### Data on band gap, interlayer binding energy and layer spacing for sheets that contain selenium

Using GPAW at the LDA level, we calculated the band gap, interlayer binding energy and layer spacing of 7 sheets that contain selenium. The table summarizes the results.

```
crystal                     form  band gap (eV)  binding energy of the two layers (J/m²)  layer spacing (Å)
TiSe2       parallel, Se over Ti           0.00                                   0.2175              6.143
GeSeS      turned 180°, S over S           0.00                                   0.2030              5.769
HfSeS         parallel, S over S           0.44                                   0.2062              5.843
GeSe     turned 180°, Ge over Ge           0.66                                   0.2380              4.163
WTeSe    turned 180°, Se over Te           0.90                                   0.0926              7.386
WSeS         parallel, S over Se           1.16                                   0.0799              6.957
WSe2     turned 180°, Se over Se           1.51                                   0.0885              7.103
```

At the extremes of layer spacing lie WTeSe, with 7.386 Å, and GeSe, with 4.163 Å. Crystals with a larger layer spacing tend to have a lower interlayer binding energy.

Compared with GeSeS, TiSe2 has a larger layer spacing, 6.143 Å against 5.769 Å, and nevertheless a higher interlayer binding energy, 0.2175 J/m² against 0.2030 J/m². For the 3 crystals that contain tungsten, the layer spacing averages 7.149 Å, compared with 5.479 Å for the rest.